Exercise: formation energy, mean nearest-neighbour distance and density for a set of crystals of three elements

The values in the table were not taken from experiment but calculated with PBE in CP2K 2026.2: they gave the formation energy, mean nearest-neighbour distance and density of 8 crystals of three elements. We obtained the mean atomic mass from the formula of each crystal, not from the calculations.

| crystal | formation energy (eV/atom) | mean atomic mass (u) | mean nearest-neighbour distance (Å) | density (g/cm³) |
|---|---|---|---|---|
| LiCd2Ru (Heusler) | 0.09 | 83.2 | 2.820 | 8.01 |
| Na2MoSe4 (P-62m) | -0.55 | 65.4 | 2.673 | 4.53 |
| Hf3As2S3 (P-62m) | -1.17 | 97.7 | 2.579 | 7.94 |
| AlW3C2 (P6_3/mmc) | 0.08 | 100.4 | 2.241 | 13.32 |
| TiMoN2 (Imm2) | -1.09 | 43.0 | 2.163 | 7.17 |
| Ga2Cd3O6 (R3m) | -1.22 | 52.1 | 2.101 | 6.20 |
| ZrGe3O8 (P2/m) | -1.92 | 36.4 | 1.952 | 5.66 |
| WGeO4 (Pmn2_1) | -1.67 | 53.4 | 1.913 | 8.36 |

In this set, the mean nearest-neighbour distance ranged from 1.913 Å for WGeO4 to 2.820 Å for LiCd2Ru. Crystals with a higher formation energy mostly had a larger mean nearest-neighbour distance as well, though the tendency was not strict. This did not hold for AlW3C2 and Na2MoSe4. Although the formation energy was higher for AlW3C2 (0.08 eV/atom) than for Na2MoSe4 (-0.55 eV/atom), the mean nearest-neighbour distance of AlW3C2 (2.241 Å) was smaller than that of Na2MoSe4 (2.673 Å).